### Films with (111) faces that contain cadmium: work function, density of states near the Fermi level and mean nearest-neighbour distance

Below are the work function, density of states near the Fermi level and mean nearest-neighbour distance of 10 films with (111) faces that contain cadmium. The values come from PBEsol calculations done in VASP 6.6.1, not from measurement.

```
crystal           crystal structure                     film  work function (eV)  DOS within 0.2 eV of the Fermi level (states/eV per atom)  mean nearest-neighbour distance (Å)
CaCd3(111)               Cu3Au type                    7.9 Å               3.397                                                      0.540                                 3.11
Mg3Cd(111)               Cu3Au type                    5.1 Å               3.909                                                      0.407                                 3.10
Sc9InCd2(111)                     –   8 Å, Cd at the surface               3.822                                                      1.655                                 3.09
Cd(111)                           –  13 Å, Cd at the surface               4.102                                                      0.361                                 3.08
Cd3Pd(111)                        –   7 Å, Cd at the surface               4.418                                                      0.444                                 2.85
Li2InCd(111)                      –   8 Å, In at the surface               4.259                                                      0.434                                 2.83
LiCd(111)                         –   8 Å, Cd at the surface               4.063                                                      0.428                                 2.80
CdPt3(111)               Cu3Au type                   11.5 Å               5.126                                                      0.995                                 2.78
Li2ZnCd(111)                      –   8 Å, Zn at the surface               2.768                                                      0.476                                 2.71
La2MnGa3Cd3(111)                  –  10 Å, Cd at the surface               3.907                                                      0.983                                 2.70
```

The work function does not follow the density of states near the Fermi level in any clear way in this set. The work function ranges from 2.768 eV for Li2ZnCd(111) to 5.126 eV for CdPt3(111).